**Calculated Debye temperature, Poisson's ratio, mean nearest-neighbour distance and elastic constant C11 for crystals of the CsCl type**

Using the chgnet package with CHGNet 0.3.0, the Debye temperature, Poisson's ratio, mean nearest-neighbour distance and elastic constant C11 were calculated for 17 crystals of the CsCl type, and the results are collected in the table below.

```
crystal  elastic Debye temperature (K)  Poisson's ratio  mean nearest-neighbour distance (Å)  C11 (GPa)
YMg                              180.7            0.411                                3.293       51.5
YHg                              110.7            0.430                                3.232       67.2
YAu                              102.7            0.452                                3.128       90.3
YZn                              160.8            0.411                                3.107       65.3
MgSc                             201.0            0.395                                3.099       36.9
ScAg                             116.9            0.458                                2.982       65.4
ZrZn                             145.7            0.446                                2.889       89.0
ZrV                              251.1            0.417                                2.882      175.2
HfV                              174.3            0.443                                2.852      193.6
ScRu                             231.2            0.439                                2.781      213.0
HfCo                             156.9            0.442                                2.737      164.2
AlIr                             295.6            0.379                                2.612      282.2
VRu                              209.2            0.448                                2.609      217.6
CoGe                             246.2            0.449                                2.513      250.8
VFe                              295.7            0.436                                2.500      258.4
VMn                              311.6            0.420                                2.493      242.7
AlCo                             445.2            0.352                                2.472      225.4
```

Among these crystals, the mean nearest-neighbour distance is largest for YMg (3.293 Å) and smallest for AlCo (2.472 Å). As a rough trend, the mean nearest-neighbour distance is smaller for crystals whose elastic constant C11 is higher. AlIr and AlCo go against this tendency. AlIr has the higher elastic constant C11 of the two (282.2 GPa against 225.4 GPa), but its mean nearest-neighbour distance (2.612 Å) is larger than that of AlCo (2.472 Å).